The 11 crystals of space group R-3 in this table are compared by minimum optical phonon frequency, elastic constant C33 and density. The calculations used PET-OMat-S and were run in UPET.

```
crystal	min. optical phonon at Γ (cm⁻¹)	C33 (GPa)	density (g/cm³)
La2AlNiO6	78.1	278.8	6.586
Ba2TaAsS6	-160.8	94.8	4.954
V6WN7	-105.1	401.4	7.727
MnNiC2O6	174.6	131.3	3.867
HfPdO3	101.6	167.7	8.620
TlMo6Te8	31.3	111.8	7.611
Na2PdO6	90.1	101.8	3.853
CdHgC2S6	-71.7	38.1	4.113
Na2PtO6	82.4	132.6	5.247
AgPO3	83.3	138.5	5.663
NdMo6Te8	33.0	161.4	7.599
```

In most of the table, where the elastic constant C33 is higher, the density is higher as well. Compare AgPO3 (elastic constant C33 138.5 GPa, density 5.663 g/cm³) with TlMo6Te8 (elastic constant C33 111.8 GPa, density 7.611 g/cm³). The elastic constant C33 is higher for AgPO3, but the density is lower, contrary to the tendency. The density ranges from 3.853 g/cm³ for Na2PdO6 to 8.620 g/cm³ for HfPdO3. In the table, a negative frequency denotes an imaginary frequency. An imaginary frequency shows that the structure is not stable in this form.